Change in volume per atom and distance to the site's neighbours for a set of point defects in crystals that contain silicon

For 8 point defects in crystals that contain silicon we computed the change in volume per atom and distance to the site's neighbours at the SevenNet-l3i5 level in SevenNet 0.13.0. The results are given in the following table.

```
crystal  crystal structure    defect  change in volume (%)  mean distance to neighbours (Å)
TiSi2                 Fddd    25% Ga                 4.317                             2.72
Pt2SiGe             P2_1/m  12.5% As                 0.222                             2.75
TaSi2               P6_222  11.1% Hf                 0.996                             2.75
ZrPtSi                Pnma  12.5% Ti                -1.154                             3.04
PtSi                  Pnma  12.5% In                 3.543                             2.82
Si3Ge                 Cmcm   4.17% P                -0.014                             2.43
SiC                    R3m   4.76% B                 0.988                             1.99
SiGePbC               P3m1    25% Sb                 4.960                             2.60
```

We see no clear link between the change in volume per atom and the distance to the site's neighbours for these crystals. The change in volume per atom is largest for SiGePbC with 25% Sb (4.960 %) and smallest for ZrPtSi with 12.5% Ti (-1.154 %).